## Crystals of 5 elements: maximum atomic spin moment and band gap

Values for maximum atomic spin moment and band gap of 9 crystals of 5 elements come from r2SCAN calculations run in VASP.

```json
[
  {"crystal": "TiTaNbVO8", "structure": "Pm", "max. spin moment of an atom (μB)": 2.101, "band gap (eV)": 0.000},
  {"crystal": "AlGaCo2Cu2Ru2", "structure": "P4mm", "max. spin moment of an atom (μB)": 1.407, "band gap (eV)": 0.000},
  {"crystal": "SrFePbBiO6", "structure": "F-43m", "max. spin moment of an atom (μB)": 4.015, "band gap (eV)": 0.000},
  {"crystal": "CaFePbBiO6", "structure": "F-43m", "max. spin moment of an atom (μB)": 4.048, "band gap (eV)": 0.000},
  {"crystal": "Sc2Al3InCu3O12", "structure": "Cm", "max. spin moment of an atom (μB)": 0.664, "band gap (eV)": 0.000},
  {"crystal": "Li4Nb3Mn3Te2O16", "structure": "Cm", "max. spin moment of an atom (μB)": 4.490, "band gap (eV)": 0.918},
  {"crystal": "CsLaTaFeO6", "structure": "F-43m", "max. spin moment of an atom (μB)": 4.125, "band gap (eV)": 1.087},
  {"crystal": "Na3MnPCO7", "structure": "P2_1/m", "max. spin moment of an atom (μB)": 4.560, "band gap (eV)": 2.940},
  {"crystal": "MnH4BrClO2", "structure": "Cm", "max. spin moment of an atom (μB)": 4.549, "band gap (eV)": 3.034}
]
```

The band gap and the maximum atomic spin moment tend to move together: larger band gap, larger maximum atomic spin moment. An exception: CsLaTaFeO6 has a larger band gap than Li4Nb3Mn3Te2O16 (1.087 eV, 0.918 eV), and still its maximum atomic spin moment is smaller (4.125 μB, 4.490 μB).

Not all of these crystals are known to be makeable, and some exist only as calculations. These results don't settle that.